### Computed values for crystals that contain cadmium: density, mean nearest-neighbour distance and band gap

The density, mean nearest-neighbour distance and band gap of 11 crystals that contain cadmium are shown below. They were computed with CP2K at the LDA level.

```
crystal             density (g/cm³)  mean nearest-neighbour distance (Å)  band gap (eV)
HgCdSe2 (P3m1)                7.020                               2.6224           0.00
CdHgTeS (R3m)                 6.779                               2.5845           0.00
ZnCd3Te4 (P-4m2)              5.938                               2.7298           0.77
Cd2GeSnAs4 (I-42m)            5.759                               2.5049           0.00
Cd5Hg2S7 (R3m)                5.748                               2.5141           0.23
Cd2TeS (Cm)                   5.580                               2.5821           0.64
Mg2Cd3O5 (Cm)                 5.511                               2.0265           0.53
CaCd2P2 (P-3m1)               5.126                               2.6556           0.84
MgCdTeS (Cm)                  4.431                               2.5482           1.08
Cd3Br4F2 (I4/mmm)             4.430                               2.4042           1.60
Mg6CdTe5Se2 (R3m)             4.030                               2.6850           1.20
```

The mean nearest-neighbour distance of ZnCd3Te4 is 2.7298 Å. This is the largest value in the table. The mean nearest-neighbour distance of Mg2Cd3O5 is the smallest, at 2.0265 Å. The mean nearest-neighbour distance does not follow the density in any clear way here.